## The defect formation energy and maximum shift of a host atom of point defects in crystals that contain germanium

In the table below are the defect formation energy and maximum shift of a host atom of 7 point defects in crystals that contain germanium. These values were not taken from elsewhere but calculated by us with PET-OMat-S in UPET.

| crystal | crystal structure | defect | defect formation energy (eV) | max. shift of a host atom (Å) |
|---|---|---|---|---|
| SiGe | Cm | Si-on-Ge antisite (site 1 of 5), cell of 30 atoms | -0.05 | 0.044 |
| SiGe5 | C222_1 | Ge-on-Si antisite, cell of 24 atoms | 0.02 | 0.044 |
| V2Mo8Si3Ge3 | C2 | Ge-on-Si antisite (next to 2 Ge and 8 Mo), cell of 32 atoms | 0.88 | 0.035 |
| Pd2Pt2SiGe | Pmmm | Pt vacancy, cell of 23 atoms | 1.36 | 0.096 |
| Ge5SnN8 | Pm | Cu interstitial, cell of 29 atoms | 1.50 | 0.433 |
| SiGe15 | P3m1 | Ge vacancy (site 3 of 15), cell of 47 atoms | 2.44 | 0.460 |
| Si5Ge3 | Amm2 | Ge vacancy (site 1 of 2), +4.5% biaxial strain in the (001) plane, cell of 31 atoms | 3.50 | 0.242 |

Of all the entries, the Ge vacancy in Si5Ge3 shows the highest defect formation energy, namely 3.50 eV, and the Si-on-Ge antisite in SiGe the lowest, namely -0.05 eV. In most cases, the crystals whose maximum shift of a host atom is larger are also those whose defect formation energy is higher. Against this trend, the Si-on-Ge antisite in SiGe combines a larger maximum shift of a host atom than the Ge-on-Si antisite in V2Mo8Si3Ge3 (0.044 Å versus 0.035 Å) with a defect formation energy that is lower (-0.05 eV versus 0.88 eV).

Each defect is treated as neutral, and its energy is calculated for atoms exchanged with the pure elements.